### Calculated mean nearest-neighbour distance and refractive index at 589 nm of crystals of three elements

The following table holds calculated values. It gives the mean nearest-neighbour distance and refractive index at 589 nm for 10 crystals of three elements. The calculations used rev-vdW-DF2 in VASP.

| crystal | structure | mean nearest-neighbour distance (Å) | refractive index at 589 nm |
|---|---|---|---|
| SiSbTe3 | R-3 | 2.6176 | 4.93 |
| HgGeSe | P3m1 | 2.7806 | 4.65 |
| Hg4Se3S | P-1 | 2.4955 | 4.27 |
| Ti3NbAl12 | Im-3m | 2.7937 | 2.98 |
| ZnGeSe | P3m1 | 2.6870 | 2.91 |
| LaFeO3 | P4mm | 2.0405 | 2.90 |
| ScFeO3 | P4mm | 1.9363 | 2.69 |
| GeSn3O6 | R3 | 2.0533 | 2.44 |
| GeSnO3 | R-3 | 2.0227 | 2.40 |
| NbGaF8 | Cmmm | 1.8627 | 1.73 |

- The refractive index at 589 nm ranges from 1.73 for NbGaF8 to 4.93 for SiSbTe3.
- In most cases, the crystal with the larger mean nearest-neighbour distance also has the higher refractive index at 589 nm.
- Ti3NbAl12 and SiSbTe3 form an exception. Ti3NbAl12 has the larger mean nearest-neighbour distance of the two, with 2.7937 Å against 2.6176 Å. Its refractive index at 589 nm, however, is lower, with 2.98 against 4.93.
- The 3 crystals that contain selenium have a mean refractive index at 589 nm of 3.94. The remaining crystals have a mean of 2.87.